**Values of Poisson's ratio and volume per atom for crystals of space group Pm-3m**

Here you'll find 15 crystals of space group Pm-3m. For each, the Poisson's ratio and volume per atom were calculated with PET-OMat-S in UPET.

| crystal | Poisson's ratio | volume per atom (Å³) |
|---|---|---|
| NbSi3N4 | 0.3427 | 10.2 |
| Co4N | 0.2979 | 10.3 |
| Ni4N | 0.3563 | 10.3 |
| Fe3NiO4 | 0.3771 | 10.3 |
| CdNi3C | 0.3506 | 11.5 |
| Al8Fe4CoNi3 | 0.2427 | 11.7 |
| TaNb3B4 | 0.2583 | 12.3 |
| Y4PN3 | 0.2118 | 17.0 |
| Al4SbAs3 | 0.3293 | 20.1 |
| Ge4SeS3 | 0.2524 | 20.9 |
| Ca3GeN | 0.2184 | 22.4 |
| Ca3AsBr3 | 0.2233 | 30.3 |
| Ca3GeP | 0.2445 | 31.4 |
| Sr3PCl3 | 0.2336 | 31.7 |
| Ca3GeAs | 0.2458 | 33.4 |

There is a general tendency here: the volume per atom is mostly smaller where the Poisson's ratio is higher. Compare Ca3GeAs with Y4PN3. Although the Poisson's ratio of Ca3GeAs is higher (0.2458 against 0.2118), its volume per atom is larger, at 33.4 Å³ against 17.0 Å³. The same happens with Al4SbAs3 and Al8Fe4CoNi3: Al4SbAs3 has the higher Poisson's ratio, 0.3293 versus 0.2427, while its volume per atom is larger, 20.1 Å³ versus 11.7 Å³.